**Table of Fermi velocity, volume per atom and density for crystals of space group R-3m**

Calculations with LDA in VASP were carried out for 8 crystals of space group R-3m, and the resulting Fermi velocity, volume per atom and density are tabulated below. Unlike the other values, the mean atomic mass is obtained from the formula alone.

| crystal | mean Fermi velocity (×10⁵ m/s) | volume per atom (Å³) | mean atomic mass (u) | density (g/cm³) |
|---|---|---|---|---|
| Hf2CN | 9.23 | 11.58 | 95.7 | 13.7 |
| HfTaC2 | 7.47 | 11.35 | 95.9 | 14.0 |
| Zr2CO | 7.06 | 12.12 | 52.6 | 7.2 |
| MgHfAs2 | 6.47 | 19.56 | 88.2 | 7.5 |
| RhRu | 6.45 | 13.15 | 102.0 | 12.9 |
| MgHfP2 | 6.44 | 17.83 | 66.2 | 6.2 |
| MgHfSb2 | 5.99 | 24.19 | 111.6 | 7.7 |
| MgHfBi2 | 5.40 | 25.91 | 155.2 | 9.9 |

Crystals with a higher Fermi velocity tend to have a smaller volume per atom. An exception is Hf2CN: its Fermi velocity is higher than that of HfTaC2 (9.23 ×10⁵ m/s against 7.47 ×10⁵ m/s), yet its volume per atom is larger (11.58 Å³ against 11.35 Å³). For MgHfAs2 and RhRu, the Fermi velocity is almost the same (6.47 ×10⁵ m/s, 6.45 ×10⁵ m/s), whereas the volume per atom is clearly different (19.56 Å³, 13.15 Å³).